**Densities of states near the Fermi level of crystals that contain germanium**

This table holds calculated densities of states near the Fermi level for 15 crystals that contain germanium. The calculations used PBEsol and were run in PySCF. Structures were taken from an earlier relaxation with r2SCAN. Unlike the other columns, the mean atomic mass follows directly from the formula.

```
crystal	mean atomic mass (u)	DOS within 0.2 eV of the Fermi level (states/eV per atom)
Ru3SiGe4 (P3m1)	77.73	0.69
GeSe (CsCl type)	75.80	0.59
Ca2GeSn (Amm2)	67.87	0.50
RhGe (Pnma)	87.77	0.48
CuPd2Ge (Heusler)	87.25	0.46
NbGe2 (P6_222)	79.39	0.43
GeSn (C2/m)	95.67	0.43
NbGe2 (I4/mmm)	79.39	0.31
Pt2Ge (I4/mmm)	154.26	0.27
W2MoSi3Ge3 (I4mm)	85.09	0.17
Ge4SnC (P3m1)	70.21	0.15
WMoSi2Ge2 (Cm)	80.20	0.14
Si3GeSnC3 (P3m1)	38.95	0.14
Si7Ge (R3)	33.65	0.10
GeSn (wurtzite)	95.67	0.05
```

The density of states near the Fermi level ranges from 0.05 states/eV per atom for GeSn (wurtzite) to 0.69 states/eV per atom for Ru3SiGe4. For these crystals, the density of states near the Fermi level and the mean atomic mass appear unrelated.